**Table of volume per atom, formation energy and net spin moment per atom for crystals of two elements**

I ran PBEsol calculations in VASP for 9 crystals of two elements. The table gives their volume per atom, formation energy and net spin moment per atom.

```
crystal           volume per atom (Å³)  formation energy (eV/atom)  net moment per atom (μB)
CoCu5 (P-3m1)                   11.182                        0.05                     0.259
CeGa2 (P6/mmm)                  21.182                       −0.58                     0.167
Al2Co (P-3m1)                   13.315                       −0.22                     0.127
Ni7Pd (C2/m)                    10.967                        0.03                     0.594
NiCu (C2)                       10.795                        0.03                     0.092
TiCo (P4/nmm)                   12.974                       −0.17                     0.481
MnZn3 (P4/mmm)                  13.074                       −0.03                     0.000
LaNi5 (P6/mmm)                  13.673                       −0.27                     0.215
CoPt (CsCl type)                13.062                        0.12                     1.125
```

The largest volume per atom belongs to CeGa2, with 21.182 Å³. The smallest belongs to NiCu, with 10.795 Å³. Crystals with a higher formation energy mostly have a smaller volume per atom. It is a tendency, not a strict rule. CoPt is one case that doesn't fit. Its formation energy of 0.12 eV/atom is higher than the 0.03 eV/atom of Ni7Pd. Its volume per atom of 13.062 Å³ is larger than the 10.967 Å³ of Ni7Pd.